Point defects in crystals that contain selenium: maximum shift of a host atom, outward shift of the neighbours and defect formation energy

Below are 12 point defects in crystals that contain selenium. For each, maximum shift of a host atom, outward shift of the neighbours and defect formation energy were calculated with MACE-MPA-0, using MACE.

```
crystal      crystal structure                                                       defect  max. shift of a host atom (Å)  mean outward shift of neighbours (Å)  defect formation energy (eV)
Sc2MnSe4                spinel                                 Se vacancy, cell of 27 atoms                            1.8                                 0.675                         2.937
CdSn4Se5                  I4/m         Se vacancy (next to 1 Cd and 5 Sn), cell of 29 atoms                            1.5                                −0.318                         1.557
Zn3SeS2                    R3m                    S vacancy (site 1 of 2), cell of 23 atoms                            0.8                                −0.204                         3.705
Sn3Se4S2                     –     Sn-on-Se antisite (site 2 of 2), sheet, cell of 27 atoms                            0.7                                 0.155                         1.126
Pb2SeS                    R-3m                           S-on-Pb antisite, cell of 28 atoms                            0.5                                −0.011                         2.195
Mg2SeS                     R3m                    S vacancy (site 2 of 2), cell of 31 atoms                            0.4                                −0.228                         4.764
HfTeSe                       –                          Se vacancy, sheet, cell of 35 atoms                            0.3                                 0.332                         3.097
GaCuSe2                  I-42d                          Cu-on-Se antisite, cell of 32 atoms                            0.3                                −0.013                         2.621
GeSeS                        –                           S vacancy, sheet, cell of 35 atoms                            0.3                                 0.290                         0.384
BiSb3Te3Se3                  –  Se vacancy (next to 2 Bi and 4 Sb), sheet, cell of 19 atoms                            0.3                                −0.123                         1.499
Cu3SbSe4                 I-42m                          Cu-on-Sb antisite, cell of 32 atoms                            0.2                                −0.220                         0.549
Sc4Te3Se3                    –            Se vacancy (6-fold site), sheet, cell of 19 atoms                            0.1                                 0.083                         3.815
```

- The maximum shift of a host atom is largest for the Se vacancy in Sc2MnSe4 (1.8 Å) and smallest for the Se vacancy in Sc4Te3Se3 (0.1 Å).
- Here the defect formation energy says little about the maximum shift of a host atom. No clear trend is seen.
- Split the table by whether the crystals contain tellurium. The 3 that do have a mean maximum shift of a host atom of 0.2 Å. The others have a mean of 0.7 Å.

The defects are neutral. Their energies are for atoms exchanged with the pure elements.